Calculated with PBE in CP2K 2026.2, the work function and density of states near the Fermi level of 10 films with (11-20) faces are collected in the table below. The crystal structures had been relaxed with PBEsol before these calculations.

```json
[
  {"crystal": "TaSiC2(11-20)", "crystal structure": "R3m", "film": "8.0 Å", "work function (eV)": 4.082, "DOS within 0.2 eV of the Fermi level (states/eV per atom)": 0.223},
  {"crystal": "WSiC2(11-20)", "crystal structure": "P6_3mc", "film": "4.6 Å", "work function (eV)": 4.719, "DOS within 0.2 eV of the Fermi level (states/eV per atom)": 0.318},
  {"crystal": "VGaC2(11-20)", "crystal structure": "P3m1", "film": "5.1 Å", "work function (eV)": 4.359, "DOS within 0.2 eV of the Fermi level (states/eV per atom)": 0.339},
  {"crystal": "CoCuSi4(11-20)", "crystal structure": "R-3m", "film": "5.8 Å", "work function (eV)": 5.025, "DOS within 0.2 eV of the Fermi level (states/eV per atom)": 0.511},
  {"crystal": "HfNbCN(11-20)", "crystal structure": "P3m1", "film": "6.2 Å", "work function (eV)": 3.714, "DOS within 0.2 eV of the Fermi level (states/eV per atom)": 0.588},
  {"crystal": "HfWN2(11-20)", "crystal structure": "P-6m2", "film": "5.8 Å", "work function (eV)": 4.098, "DOS within 0.2 eV of the Fermi level (states/eV per atom)": 0.614},
  {"crystal": "Nb4C3(11-20)", "crystal structure": "R3m", "film": "6.2 Å", "work function (eV)": 3.694, "DOS within 0.2 eV of the Fermi level (states/eV per atom)": 0.745},
  {"crystal": "CdCuS2(11-20)", "crystal structure": "P3m1", "film": "5.7 Å", "work function (eV)": 5.587, "DOS within 0.2 eV of the Fermi level (states/eV per atom)": 0.813},
  {"crystal": "Re(11-20)", "crystal structure": "hcp", "film": "4.1 Å", "work function (eV)": 4.489, "DOS within 0.2 eV of the Fermi level (states/eV per atom)": 1.177},
  {"crystal": "Y(11-20)", "crystal structure": "hcp", "film": "7.2 Å", "work function (eV)": 2.886, "DOS within 0.2 eV of the Fermi level (states/eV per atom)": 1.779}
]
```

At 5.587 eV, the work function of CdCuS2(11-20) is the largest in the set. That of Y(11-20), 2.886 eV, is the smallest. The density of states near the Fermi level gives no clear indication of the work function here.